### Crystals of space group P2_1 that contain germanium: formation energy and lattice parameter a

Listed: formation energy and lattice parameter a of 10 crystals of space group P2_1 that contain germanium. All values were calculated with PBEsol in CP2K.

```
crystal,formation energy (eV/atom),a (Å)
TiGeN2O,-1.179,5.7702
SiGeN2O,-1.104,5.3941
CoReGe2,0.036,4.8298
NiRuGe2,-0.253,4.7344
MnPtSiGe,-0.314,4.6701
PtRuSiGe,-0.405,4.6666
Ni2SiGe,-0.278,4.6402
Ba2SiGeO6,-2.647,4.6151
CoPtSiGe,-0.288,4.5021
Co2SiGe,-0.371,4.4922
```

In this set, the formation energy and the lattice parameter a appear unrelated.